# Computed values for sheets that contain tellurium: energy above the bulk and layer spacing

Calculations with PET-MAD-S 1.6+D3(BJ) in UPET give the energy above the bulk and layer spacing for each of the 17 sheets that contain tellurium in the table.

```
crystal,form,energy above the bulk (J/m²),layer spacing (Å)
GaIn3Te4,3 layers,0.288,8.7130
BiTeI,3 layers,0.299,6.9967
InTe,3 layers,0.301,8.8055
GeBiTe3,2 layers,0.309,7.2961
Bi3SbTe6,3 layers,0.338,10.5770
BiSb3Te3S3,2 layers,0.348,9.9849
Bi2Sb4Te3Se6,2 layers,0.349,9.8252
InBiSb4Te9,2 layers,0.356,10.4214
BiSb3Te6,2 layers,0.361,10.5518
Sb2Te3,3 layers,0.366,10.4990
Bi3SbTeSe3S2,2 layers,0.370,9.6340
In2Sb2Te3Se3,2 layers,0.379,9.6927
Sb2TeSe2,3 layers,0.384,9.8291
InSbTe2Se,2 layers,0.392,9.9766
TaIrTe4,2 layers,0.450,6.6049
W3TeS5,2 layers,0.471,6.4944
WTeS,3 layers,0.510,6.6415
```

Of the crystals in the table, WTeS has the highest energy above the bulk (0.510 J/m²) and GaIn3Te4 has the lowest energy above the bulk (0.288 J/m²). Comparing the layer spacing with the energy above the bulk, no clear pattern appears in these data. Among the crystals, 4 contain sulfur. Their mean energy above the bulk is 0.425 J/m², while the other crystals have a mean of 0.352 J/m².